Surface energy, density of states near the Fermi level and work function of films with (11-20) faces

The surface energy, density of states near the Fermi level and work function shown for the following 10 films with (11-20) faces were obtained by calculation, with PBEsol as the method and GPAW as the code.

| crystal | crystal structure | film | surface energy (J/m²) | DOS within 0.2 eV of the Fermi level (states/eV per atom) | work function (eV) |
|---|---|---|---|---|---|
| Sc2V(11-20) | P-6m2 | 9.4 Å | 1.58 | 1.12 | 3.782 |
| Ti2SiGe(11-20) | P-6m2 | 5.2 Å | 1.81 | 0.92 | 3.875 |
| ZrNbN2(11-20) | P-6m2 | 9.1 Å | 2.70 | 0.56 | 3.836 |
| Hf2AsP(11-20) | P6_3/mmc | 7.4 Å | 1.89 | 0.55 | 4.105 |
| HfAs(11-20) | P6_3/mmc | 9.4 Å | 1.68 | 0.54 | 4.021 |
| TaN(11-20) | WC type | 8.8 Å | 3.49 | 0.52 | 4.489 |
| CoNiSi2Ge2(11-20) | R-3m | 3.9 Å | 1.43 | 0.46 | 4.578 |
| Al(11-20) | hcp | 11.4 Å | 1.13 | 0.45 | 4.101 |
| AlCu(11-20) | R-3m | 8.2 Å | 1.35 | 0.45 | 4.506 |
| TaSi3C4(11-20) | P3m1 | 7.8 Å | 2.39 | 0.17 | 4.301 |

On the whole, the density of states near the Fermi level and the work function move in opposite directions: a higher density of states near the Fermi level mostly goes with a smaller work function. One exception is CoNiSi2Ge2(11-20). Its density of states near the Fermi level of 0.46 states/eV per atom is higher than the 0.17 states/eV per atom of TaSi3C4(11-20), but its work function, 4.578 eV, is larger than that of TaSi3C4(11-20), 4.301 eV.

The same kind of exception appears for TaN(11-20) and Al(11-20). Of the two, TaN(11-20) has the higher density of states near the Fermi level, 0.52 states/eV per atom against 0.45 states/eV per atom, but its work function is larger: 4.489 eV against 4.101 eV for Al(11-20). Among these crystals, Sc2V(11-20) has the highest density of states near the Fermi level (1.12 states/eV per atom) and TaSi3C4(11-20) the lowest (0.17 states/eV per atom).